The density of states near the Fermi level, mean nearest-neighbour distance and surface energy of 11 films that contain tin are collected here. Each value is the result of a calculation with PBE in the unnamed code.

```
crystal	crystal structure	film	DOS within 0.2 eV of the Fermi level (states/eV per atom)	mean nearest-neighbour distance (Å)	surface energy (J/m²)
Si2Ge3Sn6Pb(100)	C2	19.9 Å	0.19	2.68	0.7
CuSn4(010)	Ccce	18.1 Å	0.51	2.78	0.4
Au9HgSn2(100)	C2	13.1 Å	0.30	2.83	0.4
Si3Ge2SnC2(11-20)	P3m1	5.5 Å	0.46	2.03	0.8
Zr2SnC(11-20)	P6_3/mmc	6.8 Å	0.70	2.40	1.9
Cu3AuSn4(010)	C2/m	10.7 Å	0.39	2.63	0.7
CuAuSn2(010)	Imm2	10.7 Å	0.53	2.68	0.9
ZnNiSn8(100)	C222	6.5 Å	0.35	2.73	0.3
AuPdSn8(100)	C222	6.6 Å	0.39	2.80	0.4
TaSi2SnC2(11-20)	P3m1	4.7 Å	0.48	2.00	1.6
Ni3Sn2(001)	Pnma	4.1 Å	0.96	2.50	1.1
```

As a rule here, the surface energy is lower in crystals whose mean nearest-neighbour distance is larger. Compare Au9HgSn2(100) with ZnNiSn8(100). With 2.83 Å against 2.73 Å, Au9HgSn2(100) has the larger mean nearest-neighbour distance. Its surface energy, however, is higher, at 0.4 J/m² against 0.3 J/m².